## Survey of maximum zone-centre phonon frequency without LO shift and volume per atom across crystals that contain bismuth

We consider 12 crystals that contain bismuth. Their maximum zone-centre phonon frequency without LO shift and volume per atom were computed in MACE at the MACE-MPA-0 level and are listed below.

```
crystal             max. phonon at Γ, no LO shift (cm⁻¹)  volume per atom (Å³)
Sc2RuBiO6 (R3)                                     546.8                12.852
ScGaBi2O6 (R-3)                                    624.6                13.395
Sr2MgBiO6 (Fm-3m)                                  666.8                14.375
ScPb2BiO6 (P4/mmm)                                 625.3                14.917
TaSn2BiO6 (Fm-3m)                                  798.2                15.658
ScAu2BiO4 (P-3m1)                                  612.5                16.178
GaBiO4 (P3_121)                                    657.0                16.481
SrBi2O6 (P-31m)                                    577.6                16.833
NaBiO2 (C2/m)                                      497.1                17.929
Al2BiSb (R3m)                                      266.6                31.447
AlGaBiSb (R3m)                                     268.4                31.512
Ba3Sr2Bi3 (P-4m2)                                  105.7                43.551
```

Among these crystals, the maximum zone-centre phonon frequency without LO shift of TaSn2BiO6 is highest, namely 798.2 cm⁻¹. That of Ba3Sr2Bi3 is lowest, namely 105.7 cm⁻¹. On the whole, the volume per atom is smaller where the maximum zone-centre phonon frequency without LO shift is higher. This is a tendency, not a law. Compare GaBiO4 and Sc2RuBiO6. The maximum zone-centre phonon frequency without LO shift of GaBiO4 is higher, at 657.0 cm⁻¹ against 546.8 cm⁻¹. Yet its volume per atom is larger: 16.481 Å³ against 12.852 Å³. Another exception appears when TaSn2BiO6 is compared with ScGaBi2O6. TaSn2BiO6 has a higher maximum zone-centre phonon frequency without LO shift (798.2 cm⁻¹ against 624.6 cm⁻¹). Its volume per atom is still larger (15.658 Å³ against 13.395 Å³). Of the crystals listed, 9 contain oxygen. Their mean maximum zone-centre phonon frequency without LO shift is 622.9 cm⁻¹. The mean for the remainder is 213.6 cm⁻¹.

The results say nothing about whether every crystal here can be made. Several may exist only on paper.